The band gaps of 10 crystals that contain barium were calculated with PBE in ABINIT 10.8.3, and the results are collected in the following table. The calculations were performed on structures relaxed beforehand with LDA. Of the quantities in the table, the mean atomic mass alone is fixed by the formula and is not a calculated result.

| crystal | band gap (eV) | mean atomic mass (u) |
|---|---|---|
| CsBa2 (P6_3/mmc) | 0.0 | 135.9 |
| BaI2 (Pnma) | 3.1 | 130.4 |
| Ba4I5Cl3 (Pm) | 3.5 | 107.5 |
| BaHI (P4/nmm) | 2.4 | 88.4 |
| Cs4Ba3Na5 (Amm2) | 0.0 | 88.2 |
| BaGaO2F (P4/mmm) | 1.4 | 51.6 |
| BaScO2F (P4/mmm) | 3.2 | 46.7 |
| BaSi6 (Cmcm) | 0.0 | 43.7 |
| BaSrSi12 (Amm2) | 0.0 | 40.1 |
| BaTiV2O8 (I-4m2) | 1.6 | 34.6 |

Within this set, the mean atomic mass gives no useful indication of the band gap. BaHI and Cs4Ba3Na5 have nearly the same mean atomic mass (88.4 u and 88.2 u) but clearly different band gaps (2.4 eV and 0.0 eV). The mean band gap is 3.0 eV for the 3 crystals that contain iodine and 0.9 eV for all other crystals in the table.

It is usual for PBE to give band gaps smaller than those measured.